## Crystals that contain gallium: longitudinal speed of sound, elastic constant C44, Debye temperature and band gap

Below you'll find the longitudinal speed of sound, elastic constant C44, Debye temperature and band gap of 9 crystals that contain gallium. Everything was calculated in GPAW at the r2SCAN+D3(BJ) level.

```
crystal,structure,longitudinal speed of sound (km/s),C44 (GPa),elastic Debye temperature (K),band gap (eV)
AlGa2As3,I-4m2,5.4,60,365.4,1.5
AlGaInP3,P3m1,6.1,40,408.9,1.6
AlGa2P3,I-4m2,6.9,70,476.9,1.9
GaAlP2,P-4m2,7.1,69,493.8,1.9
GaBP2,P-4m2,8.0,105,638.2,0.6
GaP,wurtzite,6.4,45,446.1,1.8
GaAs,wurtzite,5.1,38,347.6,1.1
AlGa2Sb3,I-4m2,4.5,43,280.1,0.9
AlGaInAs3,P3m1,4.9,30,316.6,0.5
```

In most cases, a crystal with a higher Debye temperature also has a higher elastic constant C44. GaAs and AlGa2Sb3 don't follow the trend. The Debye temperature of GaAs is 347.6 K, that of AlGa2Sb3 280.1 K, yet GaAs has the lower elastic constant C44: 38 GPa against 43 GPa. Here's a series where only one element changes down the group: AlGa2P3 70 GPa, AlGa2As3 60 GPa, AlGa2Sb3 43 GPa. Elastic constant C44 goes down at each step.